The table lists 8 crystals that contain barium with their birefringence and band gap. All values were calculated with LDA in VASP. These calculations start from structures relaxed with r2SCAN. The calculations cover crystals that may never have been made. Some of them exist only on paper.

| crystal | structure | birefringence, extraordinary less ordinary index | band gap (eV) |
|---|---|---|---|
| Ba2TaAlO6 | Fm-3m | 0.00 | 3.56 |
| BaZrO3 | cubic perovskite | 0.00 | 3.10 |
| BaTiO3 | R3m | −0.12 | 2.39 |
| Ba2TaAsO6 | Fm-3m | 0.00 | 2.28 |
| Ba2ZrTiO6 | Fm-3m | 0.00 | 2.27 |
| BaPb3O4 | I4mm | −0.17 | 1.89 |
| Ba2CdSe2F2 | P-4m2 | −0.25 | 1.68 |
| BaYSe2F | P4/mmm | −0.40 | 1.43 |

As a rule, a higher birefringence comes with a larger band gap. The trend is clear but not strict. Ba2ZrTiO6 and BaTiO3 go against this tendency. Ba2ZrTiO6 has the higher birefringence of the two (0.00 against -0.12). Yet its band gap is smaller (2.27 eV against 2.39 eV).